The workflow computed density and mean nearest-neighbour distance for 13 crystals of space group Pm. It used r2SCAN as the method and VASP as the program. The results are collected in the following table. Mean atomic masses are taken from the chemical formulas. They are not outputs of the calculations.

| crystal | density (g/cm³) | mean nearest-neighbour distance (Å) | mean atomic mass (u) |
|---|---|---|---|
| ZnGa2In2CuO8 | 6.359 | 1.97 | 44.71 |
| Ni8Si7Ge | 6.353 | 2.27 | 46.17 |
| Zr7NiSi8 | 5.543 | 2.56 | 57.62 |
| AlGaIn2As2N2 | 5.541 | 2.12 | 63.03 |
| Mg2ZnCdTe2O2 | 5.344 | 2.20 | 64.20 |
| Mg3Zn5Se8 | 4.454 | 2.48 | 64.47 |
| Ta3Nb3C5N | 10.353 | 2.14 | 74.64 |
| Ta3Nb3C4N2 | 10.394 | 2.12 | 74.80 |
| Mg4Cd4Te5Se3 | 4.654 | 2.69 | 88.86 |
| Ba2GeTeSe2S | 4.826 | 2.62 | 94.98 |
| GaInSbAs | 5.500 | 2.59 | 95.31 |
| Ta8CN7 | 12.416 | 2.05 | 97.35 |
| NiPt4Mo2Si5 | 11.060 | 2.42 | 97.61 |

Sorting by mean nearest-neighbour distance gives a rough picture of the density. Crystals with a larger mean nearest-neighbour distance mostly have a lower density. Compare NiPt4Mo2Si5 with AlGaIn2As2N2. The mean nearest-neighbour distance is 2.42 Å for NiPt4Mo2Si5 and 2.12 Å for AlGaIn2As2N2, so it is larger for NiPt4Mo2Si5. The density is 11.060 g/cm³ for NiPt4Mo2Si5 and 5.541 g/cm³ for AlGaIn2As2N2, which is higher for NiPt4Mo2Si5. The comparison of Zr7NiSi8 with Mg2ZnCdTe2O2 gives another exception. Zr7NiSi8 reaches the larger mean nearest-neighbour distance of the two, with 2.56 Å for Zr7NiSi8 and 2.20 Å for Mg2ZnCdTe2O2. For density, the value of Zr7NiSi8 is higher, with 5.543 g/cm³ for Zr7NiSi8 and 5.344 g/cm³ for Mg2ZnCdTe2O2. AlGaIn2As2N2 and Ta3Nb3C5N stand close together in mean nearest-neighbour distance, at 2.12 Å and 2.14 Å. In density they are clearly apart, at 5.541 g/cm³ and 10.353 g/cm³.